## Table: density of states near the Fermi level and Fermi velocity for crystals with the rock-salt structure

Below are 14 crystals with the rock-salt structure with their density of states near the Fermi level and Fermi velocity, as calculated in FLEUR MaX-R8.1 with LDA. Before these calculations, all structures were relaxed with r2SCAN.

```
crystal,DOS within 0.2 eV of the Fermi level (states/eV per atom),mean Fermi velocity (×10⁵ m/s)
ZrC,0.155,5.57
CdTe,0.508,5.71
MoN,0.845,6.05
TaB,0.187,6.22
HgSe,0.551,6.65
TiN,0.416,7.10
ScS,0.543,7.11
ZrO,0.472,7.68
YSe,0.519,8.13
TaC,0.314,9.54
HfN,0.301,11.01
BAs,0.393,12.16
SnSb,0.474,13.21
AsTe,0.546,14.83
```

We see no clear connection between the density of states near the Fermi level and the Fermi velocity here.